**Crystals that contain gallium, calculated minimum direct gaps**

I calculated the minimum direct gaps for 11 crystals that contain gallium with HSE06@PBE, using GPAW 26.7.0, and list the results below. The crystal structures were relaxed beforehand with LDA. Note on the table: the mean atomic mass is taken from the formula and is not a calculated quantity.

| crystal | minimum direct gap (eV) | mean atomic mass (u) |
|---|---|---|
| AlGa2In2As5 (Cm) | 1.202 | 77.1 |
| AlGa4As5 (Cm) | 1.661 | 68.0 |
| Ga6As5P (P3m1) | 1.665 | 68.7 |
| GaAl3As4 (Cm) | 1.843 | 56.3 |
| Ga2Cd3SiO8 (Cm) | 2.314 | 45.2 |
| Al2GaAsP2 (P3m1) | 2.618 | 43.4 |
| GaP (zinc blende) | 3.059 | 50.3 |
| LuGaO3 (R3c) | 5.740 | 58.5 |
| Lu2AlGaO6 (C2/m) | 5.898 | 54.3 |
| TaGaO4 (P3_121) | 6.534 | 52.4 |
| Li3AlGa2O6 (C2/m) | 6.785 | 23.6 |

I see a general tendency for the mean atomic mass to decrease as the minimum direct gap increases. LuGaO3 goes against this. Its minimum direct gap is larger than that of Ga2Cd3SiO8 (5.740 eV against 2.314 eV), yet its mean atomic mass is higher (58.5 u against 45.2 u). Lu2AlGaO6 and Al2GaAsP2 likewise go against the tendency. Although Lu2AlGaO6 has the larger minimum direct gap of the two, at 5.898 eV versus 2.618 eV for Al2GaAsP2, its mean atomic mass of 54.3 u is higher than that of Al2GaAsP2, which is 43.4 u.